The table below lists the electron affinity, mean nearest-neighbour distance and band gap of 17 films with (11-20) faces that contain phosphorus. All values were calculated with PBE in VASP 6.6.1.

| crystal | crystal structure | film | electron affinity (eV) | mean nearest-neighbour distance (Å) | band gap (eV) |
|---|---|---|---|---|---|
| Al2Ga2AsP3(11-20) | R3m | 5.9 Å | 4.98 | 2.3727 | 0.493 |
| Li2ZnCdP2(11-20) | R3m | 4.2 Å | 2.78 | 2.4452 | 1.425 |
| Al2Ga3P5(11-20) | R3m | 7.8 Å | 4.19 | 2.3532 | 1.348 |
| AlGaSbP(11-20) | P3m1 | 4.1 Å | 3.82 | 2.3983 | 1.606 |
| Al4GaP5(11-20) | R3m | 7.8 Å | 4.30 | 2.3483 | 1.390 |
| Ga2AsP(11-20) | – | 8 Å, As at the surface | 3.71 | 2.3819 | 1.588 |
| InBP2(11-20) | P3m1 | 7.3 Å | 4.24 | 2.0992 | 0.595 |
| Al2In3As4P(11-20) | R3m | 6.3 Å | 4.63 | 2.5371 | 0.531 |
| InP(11-20) | wurtzite | 8.4 Å | 3.95 | 2.5410 | 1.439 |
| Al2SbP(11-20) | R3m | 4.1 Å | 3.66 | 2.3981 | 1.867 |
| Ga2SbP(11-20) | R3m | 6.2 Å | 4.73 | 2.4514 | 0.180 |
| Al4SbAsP2(11-20) | R3m | 10.1 Å | 4.52 | 2.4251 | 0.458 |
| Al2InP3(11-20) | P3m1 | 4.0 Å | 3.68 | 2.3435 | 2.164 |
| AlGaPN(11-20) | R3m | 5.3 Å | 4.61 | 1.9890 | 0.659 |
| In3SbP2(11-20) | P3m1 | 8.7 Å | 3.99 | 2.6086 | 0.928 |
| Mg2PCl(11-20) | P3m1 | 4.0 Å | 3.29 | 2.4680 | 1.807 |
| In2SbP(11-20) | R3m | 6.7 Å | 4.42 | 2.6441 | 0.435 |

There is a tendency in the table: where the electron affinity is larger, the band gap is usually smaller. It is a tendency, not a strict law, so some crystals may not follow it. One exception is given by AlGaSbP(11-20) and Li2ZnCdP2(11-20), with values of electron affinity of 3.82 eV and 2.78 eV and values of band gap of 1.606 eV and 1.425 eV. Here the crystal with the larger electron affinity, AlGaSbP(11-20), has the larger band gap. A second exception appears when we compare Al2In3As4P(11-20) with In2SbP(11-20). The electron affinity of Al2In3As4P(11-20) is 4.63 eV, against 4.42 eV for In2SbP(11-20), yet its band gap of 0.531 eV is larger than the 0.435 eV of In2SbP(11-20). Looking only at the electron affinity, we could hardly tell Al4GaP5(11-20) (4.30 eV) from InBP2(11-20) (4.24 eV). Their band gap, however, is clearly different, with 1.390 eV for Al4GaP5(11-20) and 0.595 eV for InBP2(11-20).